Table of formation energy, volume per atom and density for crystals of space group Cmmm

The table below lists the formation energy, volume per atom and density of 8 crystals of space group Cmmm, which I calculated with PBE in VASP. The mean atomic mass in the table is not a result of the calculations but follows directly from the chemical formula.

```
crystal     mean atomic mass (u)  formation energy (eV/atom)  volume per atom (Å³)  density (g/cm³)
Ca3CdF8                    32.05                       -3.49                 13.95             3.82
TiAl8CuRh2                 44.42                       -0.36                 17.72             4.16
Co3WSi8                    48.78                       -0.22                 13.83             5.86
W3H8                       50.87                        0.55                  8.31            10.17
TiNbW2O8                   53.04                       -2.34                 11.39             7.73
HfTaCo4Si4                 70.75                       -0.63                 13.04             9.01
W2MoSe9                    97.86                        0.14                 32.83             4.95
CoNiPt2                   126.95                       -0.09                 13.45            15.67
```

W2MoSe9 has the largest volume per atom in the table, at 32.83 Å³, while the smallest volume per atom, 8.31 Å³, belongs to W3H8. In general, the density is lower where the volume per atom is larger, though not in every case. For W2MoSe9 and Ca3CdF8, the trend is reversed: W2MoSe9 has the larger volume per atom of the two (32.83 Å³ and 13.95 Å³), but the density of W2MoSe9 (4.95 g/cm³) is higher than that of Ca3CdF8 (3.82 g/cm³). The atoms of W2MoSe9 are heavier on average than those of Ca3CdF8 (97.86 u against 32.05 u). That is why W2MoSe9 is the denser crystal, despite its larger volume per atom.